Calculated ionisation energy, electron affinity and minimum direct gap of films with (11-20) faces that contain sulfur

This table gives calculated ionisation energy, electron affinity and minimum direct gap for 6 films with (11-20) faces that contain sulfur. The calculations used HSE06 and were run in VASP. Before these calculations, all structures had been relaxed using PBE.

| crystal | crystal structure | film | ionisation energy (eV) | electron affinity (eV) | minimum direct gap (eV) |
|---|---|---|---|---|---|
| ZnS(11-20) | R3m | 3.8 Å | 6.97 | 2.80 | 4.17 |
| Cd2SeS(11-20) | P3m1 | 8.6 Å | 6.58 | 3.97 | 2.62 |
| Zn2SeS(11-20) | R3m | 5.9 Å | 6.53 | 3.31 | 3.21 |
| ZnHg2SeS2(11-20) | P3m1 | 4.2 Å | 6.33 | 3.88 | 2.45 |
| Zn4CdTe2S3(11-20) | R3m | 8.3 Å | 6.06 | 3.50 | 2.57 |
| NaScTeS(11-20) | R3m | 6.0 Å | 5.10 | 3.19 | 1.91 |

Across the table, the ionisation energy is usually higher where the minimum direct gap is larger. Against this tendency, the ionisation energy of Zn2SeS(11-20) is lower than that of Cd2SeS(11-20), 6.53 eV as opposed to 6.58 eV, even though Zn2SeS(11-20) has the larger minimum direct gap of the two (3.21 eV as opposed to 2.62 eV).